The table lists the volume per atom and density of 16 crystals that contain bismuth. The values were calculated with OFR2 in VASP 6.6.1.

```
crystal                    volume per atom (Å³)  density (g/cm³)
BiTe (zinc blende)                         44.8            6.233
CsNa2Bi (Heusler)                          33.4            4.822
BiTe (rock salt)                           32.7            8.534
InBi (P4/nmm)                              29.9            8.993
In4Bi3Sb (I4mm)                            29.5            8.507
MgSn2Bi2 (R-3m)                            29.1            7.750
In2BiSb (P4mm)                             29.0            8.010
In4BiSb3 (I4mm)                            28.7            7.483
Bi2TeO2 (I4/mmm)                           19.9            9.637
Bi4TeSO4 (Cmmm)                            18.8            9.370
Bi2SO2 (I4/mmm)                            17.4            9.188
Ba2TaBiO6 (C2/m)                           15.6            8.117
NiBiO3 (Imma)                              11.0            9.504
NiBiO3 (R-3c)                              10.9            9.632
NiBiO3 (cubic perovskite)                  10.7            9.774
LuAl2BiO6 (P4/mmm)                         10.2            8.720
```

The density and the volume per atom tend to move in opposite directions. A higher density usually goes with a smaller volume per atom. Bi2TeO2 and LuAl2BiO6 are an exception. Bi2TeO2 has the higher density (9.637 g/cm³ against 8.720 g/cm³). Yet its volume per atom is larger, at 19.9 Å³ against 10.2 Å³.

In Bi2TeO2, each atom occupies more space than in LuAl2BiO6. Even so, Bi2TeO2 is denser. Its atoms weigh 115.5 u on average, while those of LuAl2BiO6 weigh 53.4 u. As density is mass per volume, the heavier atoms account for the difference. Of the crystals in the table, NiBiO3 (cubic perovskite) has the highest density, at 9.774 g/cm³. CsNa2Bi has the lowest, at 4.822 g/cm³. The table holds 8 crystals that contain oxygen. The mean density is 9.243 g/cm³ for these and 7.542 g/cm³ for the rest.